Crystals of space group Pmm2 that contain palladium and their calculated formation energy and mean nearest-neighbour distance

Gathered in the table are 10 crystals of space group Pmm2 that contain palladium, together with their formation energy and mean nearest-neighbour distance as calculated with UPET using PET-OMat-S.

```
crystal,formation energy (eV/atom),mean nearest-neighbour distance (Å)
In4Ni6AuPd,-0.07,2.56
Co2Pd2BiSbAs2,-0.15,2.54
CuPd5Sn2,-0.45,2.77
Co6NiPd,0.03,2.47
MnCoPdPt5,-0.18,2.71
Ag5PdSn2,-0.11,2.89
In4Ni6AgPd,-0.03,2.56
CoNiPd2,0.03,2.54
In4Ni6CuPd,-0.04,2.52
MnCoNiPd,-0.02,2.50
```

The data suggest that the formation energy is generally lower in crystals whose mean nearest-neighbour distance is larger. One departure from the trend concerns In4Ni6AuPd and Co2Pd2BiSbAs2. Although the mean nearest-neighbour distance of In4Ni6AuPd is larger, at 2.56 Å compared with 2.54 Å, its formation energy is higher, −0.07 eV/atom against −0.15 eV/atom. No monotonic trend in the formation energy appears along In4Ni6CuPd −0.04 eV/atom, In4Ni6AgPd −0.03 eV/atom, In4Ni6AuPd −0.07 eV/atom, a series in which only one element moves down its group.